**Computed density of states near the Fermi level, distance to the site's neighbours and change in volume per atom across point defects in crystals that contain hafnium**

This table brings together the density of states near the Fermi level, distance to the site's neighbours and change in volume per atom of 10 point defects in crystals that contain hafnium. The numbers come from calculations with PBE in VASP.

```
crystal     crystal structure                      defect  DOS within 0.4 eV of the Fermi level (states/eV per atom)  mean distance to neighbours (Å)  change in volume (%)
ZrHfAs2                 P-6m2  Sb-doped, cell of 32 atoms                                                      0.334                           2.9205                   1.2
ZrHf6N7                  C2/m                     14.3% C                                                      0.281                           2.2656                   1.1
HfTiSi4                  Amm2                    12.5% Ga                                                      0.257                           2.6833                   1.1
HfPd2                  I4/mmm  Au-doped, cell of 27 atoms                                                      0.507                           2.8724                   0.5
Hf3Ti2N5                 R-3m                    16.7% Zr                                                      0.378                           2.2850                   0.4
Hf3Ti3O                    Cm                    8.33% Zr                                                      0.870                           2.2757                   0.2
ZrHf2Ti2N5             I4/mmm                       10% O                                                      0.387                           2.2665                   0.0
HfTaNbC3                 I4mm   W-doped, cell of 30 atoms                                                      0.329                           2.2386                  -0.6
ZrHf2N2                  R-3m                    14.3% Ti                                                      0.442                           2.2502                  -1.0
Zr2HfTiN4                 R3m                      25% Ta                                                      0.372                           2.2034                  -1.6
```

As a rule, though not without exceptions, a crystal with a larger change in volume per atom in this table also has a larger distance to the site's neighbours. Not every crystal fits, though. ZrHf6N7 with 14.3% C has a change in volume per atom of 1.1 % against 0.4 % for Hf3Ti2N5 with 16.7% Zr, but its distance to the site's neighbours, at 2.2656 Å, is smaller than the 2.2850 Å of Hf3Ti2N5 with 16.7% Zr. Among these crystals, Sb-doped ZrHfAs2 has the largest change in volume per atom, at 1.2 %, while Zr2HfTiN4 with 25% Ta has the smallest change in volume per atom, at -1.6 %.